Computed minimum direct gaps for crystals of space group R-3

This memo covers 12 crystals of space group R-3. Their minimum direct gaps come from PW91 calculations run in GPAW and are given in the table that follows. Structural relaxation was done separately, with PBE, ahead of the calculations reported here. The mean atomic mass follows from the formula, so it does not depend on the method used.

```
crystal,minimum direct gap (eV),mean atomic mass (u)
Li16Nb2N8O,3.6,16
MgTiO3,3.6,24
KAsF6,4.9,29
AlGaO3,3.9,29
Al2S3,2.4,30
RbAsF6,4.9,34
ZnSiCl6,2.2,38
Li2TaSbO6,3.1,41
TiSnO3,1.9,43
TlAsF6,4.4,49
KTaO3,4.6,54
LuGaO3,3.6,59
```

Comparing the mean atomic mass column with the minimum direct gap column, we find no clear pattern between the two. The mean minimum direct gap is 4.7 eV among the 3 crystals that contain arsenic and 3.2 eV among those that do not.